Density of states near the Fermi level and work function of films with (10-10) faces

Here we look at 10 films with (10-10) faces. For each one, PBE calculations in SIESTA 5.4.2 gave the density of states near the Fermi level and work function shown in the table. Before these calculations, the structures had been relaxed with a different method, PBEsol.

| crystal | crystal structure | film | DOS within 0.2 eV of the Fermi level (states/eV per atom) | work function (eV) |
|---|---|---|---|---|
| CoPd(10-10) | R-3m | 6.1 Å | 1.19 | 4.64 |
| MoN(10-10) | P6_3/mmc | 4.9 Å | 0.53 | 4.22 |
| Al3CoNi2(10-10) | P-3m1 | 14.0 Å | 0.61 | 4.21 |
| AlNi(10-10) | R-3m | 7.0 Å | 0.53 | 4.15 |
| W2Mo(10-10) | CdI2 type | 7.7 Å | 0.89 | 3.91 |
| Al(10-10) | hcp | 9.8 Å | 0.45 | 3.78 |
| Ta2C(10-10) | CdI2 type | 16.1 Å | 0.55 | 3.14 |
| Li2Mg3Au(10-10) | P-3m1 | 8.0 Å | 0.41 | 2.77 |
| CaCdPb(10-10) | P-62m | 13.3 Å | 0.38 | 2.66 |
| Y2CO(10-10) | R-3m | 4.0 Å | 0.51 | 2.18 |

The work function ranges from 2.18 eV for Y2CO(10-10) up to 4.64 eV for CoPd(10-10). Compare the work function and density of states near the Fermi level columns: a larger work function tends to go with a higher density of states near the Fermi level. One pair that goes against it is MoN(10-10) (work function 4.22 eV, density of states near the Fermi level 0.53 states/eV per atom) and W2Mo(10-10) (work function 3.91 eV, density of states near the Fermi level 0.89 states/eV per atom). MoN(10-10) has the larger work function, yet its density of states near the Fermi level is lower. Li2Mg3Au(10-10) is another exception: its work function is larger than that of Y2CO(10-10) (2.77 eV against 2.18 eV), yet its density of states near the Fermi level is lower (0.41 states/eV per atom against 0.51 states/eV per atom).